**A comparison of crystals of three elements by band gaps**

For this report I calculated the band gaps of 10 crystals of three elements with r2SCANh+SOC, using the unnamed code, and the results are collected in the table. Before these calculations, I had relaxed the crystal structures with r2SCAN. The mean atomic mass follows from the formula of each crystal and was not obtained from the calculations.

```
crystal	structure	band gap (eV)	mean atomic mass (u)
TiSiO4	I-4m2	3.3	23.32
TiGeO4	I-4m2	3.7	30.75
ZrTiO4	I-4m2	3.5	33.85
CuSi2P3	Imm2	0.3	35.44
TiSnO4	I-4m2	3.6	38.43
AgSi2P3	Imm2	0.5	42.83
HfTiO4	I-4m2	3.5	48.39
AuSi2P3	Imm2	0.3	57.68
GaAlAs2	P3m1	1.8	61.64
Ba2SnO4	I4/mmm	4.3	65.34
```

I also looked at the series CuSi2P3 0.3 eV, AgSi2P3 0.5 eV, AuSi2P3 0.3 eV. Here a single element is replaced by the next one down its group, but the band gap goes up at some steps and down at others. I could not find any clear relation between the band gap and the mean atomic mass in this table.